Computed elastic constant C44 and elastic constant C12 for crystals of four elements

The values below are calculated with PET-OMAD-S in UPET 0.3.1 and cover the elastic constant C44 and elastic constant C12 of 18 crystals of four elements.

| crystal | structure | C44 (GPa) | C12 (GPa) |
|---|---|---|---|
| Ta2V3MoC6 | P3m1 | 200.5 | 177.8 |
| ZrHfTiN3 | I4mm | 114.8 | 213.2 |
| Ga4AsPN2 | P-42m | 74.0 | 87.0 |
| AlGa2In3N6 | P3m1 | 56.4 | 108.3 |
| LiAgPtSn | F-43m | 55.0 | 106.2 |
| Ta2WSi3C6 | P3m1 | 50.1 | 121.2 |
| HfNbSiC | R3m | 43.7 | 111.7 |
| GaInCu2S4 | I-42m | 39.5 | 69.3 |
| GaIn3As2N2 | P-4m2 | 34.9 | 55.2 |
| Ga4Bi2SbP | I-42m | 32.1 | 38.7 |
| AlGa2Sb2P | P3m1 | 25.9 | 36.2 |
| BaNbAg2Sb4 | P4mm | 25.1 | 71.1 |
| Ga4InSb3As2 | R3m | 23.4 | 32.7 |
| AlGa2In2Sb5 | R3m | 20.2 | 26.6 |
| KLaSn2Se6 | P4/mmm | 5.7 | 57.6 |
| Y3ZnTlP4 | P-43m | 5.6 | 32.1 |
| KNaHgTe2 | P-4m2 | 4.8 | 19.4 |
| CsCuICl | P4/mmm | 3.3 | 13.5 |

The highest elastic constant C12 belongs to ZrHfTiN3, with 213.2 GPa. At the other end, the elastic constant C12 of CsCuICl is lowest, with 13.5 GPa. The elastic constant C44 and the elastic constant C12 follow a common tendency, with a higher elastic constant C44 generally going with a higher elastic constant C12. The tendency does not hold for Ga4AsPN2 and Ta2WSi3C6. With an elastic constant C44 of 74.0 GPa, Ga4AsPN2 exceeds Ta2WSi3C6 (50.1 GPa) in this respect, but its elastic constant C12 of 87.0 GPa is lower than that of Ta2WSi3C6, which is 121.2 GPa. The 3 crystals that contain carbon have a mean elastic constant C12 of 136.9 GPa, and the others one of 64.5 GPa.